Crystals that contain tin: static permittivity, density and formation energy

The table below lists the static permittivity, density and formation energy of 9 crystals that contain tin, all calculated with PBE in Quantum ESPRESSO 7.5.

| crystal | static relative permittivity | density (g/cm³) | formation energy (eV/atom) |
|---|---|---|---|
| Sr2TiSnO6 (Fm-3m) | 59 | 5.581 | -2.65 |
| Sr2TiSnO6 (I4/m) | 37 | 5.619 | -2.64 |
| ZrSnO4 (I4_1/amd) | 32 | 5.614 | -2.25 |
| Si3SnO8 (C2/m) | 16 | 5.051 | -2.26 |
| SnSiO4 (I4_1/amd) | 13 | 5.306 | -2.00 |
| MgSnO3 (R-3) | 11 | 5.416 | -2.06 |
| Si5SnC6 (P3m1) | 11 | 4.017 | 0.00 |
| CaSnB2O6 (R-3) | 9 | 4.049 | -2.39 |
| SnSiO4 (I-4) | 5 | 3.178 | -2.00 |

Where the density is higher, the static permittivity is mostly higher too. Not every pair fits. With a density of 5.416 g/cm³, MgSnO3 is ahead of Si3SnO8 at 5.051 g/cm³, but its static permittivity of 11 is lower than the 16 of Si3SnO8. Looking at static permittivity alone, Sr2TiSnO6 (Fm-3m) leads with 59, and SnSiO4 (I-4) trails with 5.